**Table of crystals that contain sodium with their band gap, density and volume per atom**

Calculations with PBE, run in CP2K 2026.2, provide the band gap, density and volume per atom of the 17 crystals that contain sodium in the table below. The mean atomic mass in the table follows from the formula rather than from the calculations.

\begin{tabular}{lrrrrr}
\hline
crystal & structure & mean atomic mass (u) & band gap (eV) & density (g/cm³) & volume per atom (Å³) \\
\hline
NaCuH2O2 & P-4m2 & 20.1 & 0.0 & 3.2 & 10.3 \\
NaTiO2 & R-3m & 25.7 & 0.0 & 4.0 & 10.7 \\
Na2Li2SeO & R-3m & 25.8 & 1.1 & 2.4 & 18.2 \\
Na7InO4 & Cmmm & 28.3 & 0.0 & 2.6 & 18.2 \\
BaNaGaF6 & P312 & 38.2 & 6.0 & 3.8 & 16.8 \\
Na2WO4 & spinel & 42.0 & 4.9 & 4.9 & 14.1 \\
NaSbN2 & R-3m & 43.2 & 1.0 & 5.4 & 13.4 \\
Na3ScAs2 & Cmmm & 44.0 & 0.0 & 2.4 & 30.3 \\
Na6InAuS4 & R-3 & 48.2 & 1.0 & 3.1 & 25.8 \\
NaLaSO & P4/nmm & 52.5 & 3.0 & 4.3 & 20.3 \\
Na2InAgP2 & P-4m2 & 55.1 & 0.0 & 4.1 & 22.1 \\
NaSrIn3P4 & P-43m & 64.3 & 0.2 & 3.8 & 28.5 \\
Na2InAuP2 & P-4m2 & 70.0 & 0.0 & 5.3 & 21.9 \\
NaI & rock salt & 74.9 & 3.6 & 3.6 & 34.9 \\
Na2Bi2SeS3 & Imm2 & 79.9 & 0.7 & 5.3 & 25.2 \\
Na2HgSe2 & I4/mmm & 80.9 & 1.0 & 4.4 & 30.9 \\
NaAg4I5 & C2/m & 108.9 & 1.3 & 5.9 & 30.7 \\
\hline
\end{tabular}

The volume per atom ranges from 10.3 Å³ for NaCuH2O2 to 34.9 Å³ for NaI. The mean atomic mass and the volume per atom tend to rise together: a higher mean atomic mass usually comes with a larger volume per atom. Compare Na2InAuP2 with Na3ScAs2: the mean atomic mass is 70.0 u for Na2InAuP2 and 44.0 u for Na3ScAs2, while the volume per atom is 21.9 Å³ and 30.3 Å³. So the crystal with the higher mean atomic mass here has the smaller volume per atom. On average, the volume per atom is 15.3 Å³ for the 6 crystals that contain oxygen and 25.5 Å³ for the rest.

The band gaps here come from PBE, which usually gives smaller values than measurements do.